The table below lists the transverse speed of sound and shear modulus of 17 crystals of space group Pmmm, as calculated with SevenNet-l3i5 in SevenNet. Unlike the other columns, the mean atomic mass was taken from the formula rather than calculated.

```
crystal	transverse speed of sound (km/s)	shear modulus (GPa)	mean atomic mass (u)
HfTi2SiO8	4.264	101.4	35.9
Zr3NbO8	3.677	82.3	41.2
Zr2HfSiO8	3.462	71.9	43.1
HfTi2WO8	3.438	82.0	48.8
Fe3CoNi8	3.105	84.2	58.0
CoNiRu2	2.881	89.7	79.9
Co3Ni7PdPt	2.844	84.6	74.1
Mn3Fe9Co4	2.751	62.5	56.4
Mn3Ni7PdPt	2.614	68.2	73.1
MnFe2Co5Pt4	2.586	90.7	103.5
CoCuRu2	2.494	66.5	81.2
MnFeCoPt	2.474	73.9	91.2
MnFe2Pd5Pt4	2.373	77.3	123.3
AlCuAgPt	1.901	40.0	98.4
InCuAgPt	1.500	27.1	120.3
Cd3CS	1.359	11.0	76.3
HfRu2W	1.215	21.1	141.1
```

Of the crystals in the table, HfTi2SiO8 had the highest shear modulus, at 101.4 GPa, and Cd3CS the lowest, at 11.0 GPa. Crystals with a higher shear modulus tended to have a higher transverse speed of sound as well. Compared with Zr2HfSiO8, MnFe2Co5Pt4 had a higher shear modulus, 90.7 GPa against 71.9 GPa, and yet a lower transverse speed of sound, 2.586 km/s against 3.462 km/s, contrary to the tendency.